## Poisson's ratio, maximum zone-centre phonon frequency without LO shift, transverse speed of sound and longitudinal speed of sound of crystals that contain aluminium

For 18 crystals that contain aluminium, Poisson's ratio, maximum zone-centre phonon frequency without LO shift, transverse speed of sound and longitudinal speed of sound were calculated with SevenNet-l3i5+D3(BJ) using SevenNet 0.13.0. The results are tabulated below.

```
crystal      structure  Poisson's ratio  max. phonon at Γ, no LO shift (cm⁻¹)  transverse speed of sound (km/s)  longitudinal speed of sound (km/s)
Al2GaBi3          Imm2            0.395                                238.63                              1.20                                 2.9
Al2GaIn3Sb6         Cm            0.356                                286.71                              1.64                                 3.5
AlIn4As4P           Cm            0.307                                375.45                              2.23                                 4.2
Al4SbAs3          P3m1            0.319                                367.63                              2.61                                 5.1
Al4SbAs2P         Amm2            0.311                                383.31                              2.78                                 5.3
AlAs          wurtzite            0.321                                363.01                              2.83                                 5.5
LaAlCu2O4         C2/m            0.346                                706.21                              2.73                                 5.6
ScAlGa2S6           R3            0.363                                375.04                              2.77                                 6.0
AlInCu2O4        P-3m1            0.355                                762.69                              2.89                                 6.1
AlInCu2O4         Imm2            0.350                                750.27                              3.00                                 6.3
AlInCu2O4         P2/m            0.350                                718.92                              3.01                                 6.3
AlGaCu2O4         P2/m            0.331                                744.39                              3.31                                 6.6
YAlN2             P3m1            0.366                                738.05                              3.11                                 6.8
LaAl2BiO6       P4/mmm            0.272                                704.15                              3.86                                 6.9
AlInO3             R32            0.307                                687.51                              3.85                                 7.3
Al3InO6             Cm            0.304                                796.65                              4.04                                 7.6
Al4GeO8           C2/m            0.267                                874.06                              4.92                                 8.7
Sc4AlN5         I4/mmm            0.223                                743.76                              5.90                                 9.9
```

The highest maximum zone-centre phonon frequency without LO shift is found for Al4GeO8 and the lowest maximum zone-centre phonon frequency without LO shift for Al2GaBi3, at 874.06 cm⁻¹ and 238.63 cm⁻¹. Where the longitudinal speed of sound is higher, the maximum zone-centre phonon frequency without LO shift is mostly higher as well.

One exception is AlInO3 compared with AlInCu2O4 (P-3m1): its longitudinal speed of sound is higher (7.3 km/s against 6.1 km/s), but its maximum zone-centre phonon frequency without LO shift is lower (687.51 cm⁻¹ against 762.69 cm⁻¹). The 9 crystals that contain oxygen have a mean maximum zone-centre phonon frequency without LO shift of 749.43 cm⁻¹, the others one of 430.18 cm⁻¹. The longitudinal speed of sound of AlAs (5.5 km/s) is close to that of LaAlCu2O4 (5.6 km/s), yet their maximum zone-centre phonon frequency without LO shift differs clearly, 363.01 cm⁻¹ against 706.21 cm⁻¹.